Table of maximum zone-centre phonon frequency without LO shift, lattice parameter a and minimum optical phonon frequency for crystals of space group I-42m that contain silicon

For 8 crystals of space group I-42m that contain silicon, I calculated the maximum zone-centre phonon frequency without LO shift, lattice parameter a and minimum optical phonon frequency with PET-OMat-S in UPET, and the results are in the table below.

| crystal | max. phonon at Γ, no LO shift (cm⁻¹) | a (Å) | min. optical phonon at Γ (cm⁻¹) |
|---|---|---|---|
| CoCu2SiTe4 | 308.82 | 5.950 | 52.4 |
| Co4PtRuSi6 | 396.32 | 5.340 | 84.1 |
| Pd4PtRuSi6 | 434.24 | 5.071 | −101.5 |
| MgCu2SiS4 | 485.91 | 5.418 | 79.0 |
| BeAl2SiAs4 | 506.00 | 5.548 | 108.1 |
| BeAl2SiP4 | 548.95 | 5.314 | 165.4 |
| BeAl2SiN4 | 789.65 | 4.247 | 368.2 |
| Zr2HfSiO8 | 816.16 | 4.984 | 120.8 |

Looking at lattice parameter a, CoCu2SiTe4 comes out highest at 5.950 Å and BeAl2SiN4 lowest at 4.247 Å. Broadly speaking, a crystal with a larger lattice parameter a has a lower maximum zone-centre phonon frequency without LO shift, but the pattern is not strict. BeAl2SiAs4 doesn't follow this. Its lattice parameter a is larger than that of Co4PtRuSi6 (5.548 Å against 5.340 Å), yet its maximum zone-centre phonon frequency without LO shift, 506.00 cm⁻¹, is higher than the 396.32 cm⁻¹ of Co4PtRuSi6. If a phonon frequency in the table is negative, read it as imaginary. That means the structure isn't stable in the form shown.